### Transverse speed of sound, longitudinal speed of sound, Young's modulus and formation energy of crystals of space group R-3m

This brief collects calculated values of transverse speed of sound, longitudinal speed of sound, Young's modulus and formation energy for 21 crystals of space group R-3m. All calculations were done with PET-MAD-S 1.6 in UPET.

```
crystal    transverse speed of sound (km/s)  longitudinal speed of sound (km/s)  Young's modulus (GPa)  formation energy (eV/atom)
ScTiN2                                5.926                                9.73                 410.19                       -2.12
TaV2B6                                5.409                                8.36                 520.18                       -0.76
Al2Ga5N7                              4.975                                8.47                 401.35                       -0.56
Zr4VC5                                4.971                                8.16                 383.88                       -0.91
Zr2Nb2CN3                             4.215                                7.52                 338.61                       -1.38
Hf3MoC4                               3.764                                6.28                 412.75                       -0.84
GaP                                   3.507                                5.93                 124.87                       -0.39
TiNbSi2                               3.273                                6.41                 140.96                       -0.39
Ta4NbC5                               3.224                                5.72                 344.28                       -0.73
MgZnSe2                               2.460                                4.67                  82.77                       -0.98
KLuF4                                 2.419                                4.37                  78.68                       -3.97
Sr2PBr                                2.319                                4.00                  50.03                       -1.89
CaPbF4                                2.256                                4.49                  78.48                       -3.41
Li4AgBr5                              2.045                                3.60                  44.05                       -1.58
Cs2CdPbF6                             1.912                                3.70                  55.89                       -2.74
GeSn4Te5                              1.909                                3.32                  57.42                       -0.22
In2TeSe                               1.665                                3.27                  47.94                       -0.47
Pb2IN                                 1.491                                2.98                  52.13                        0.03
Cs2Rb2PCl                             1.385                                2.49                  14.90                       -0.93
CuAuSn                                1.286                                3.25                  51.13                        0.02
AuSn                                  1.000                                2.68                  32.15                       -0.05
```

At 9.73 km/s, the longitudinal speed of sound of ScTiN2 is the highest in the set. At the other end is Cs2Rb2PCl, with 2.49 km/s. Crystals with a higher longitudinal speed of sound tend to have a higher transverse speed of sound as well. One exception is Al2Ga5N7. Its longitudinal speed of sound of 8.47 km/s is higher than the 8.36 km/s of TaV2B6, but its transverse speed of sound, 4.975 km/s, is lower than that of TaV2B6, 5.409 km/s. Of the crystals listed, 3 contain tin. Their mean longitudinal speed of sound is 3.08 km/s, compared with 5.56 km/s for the others.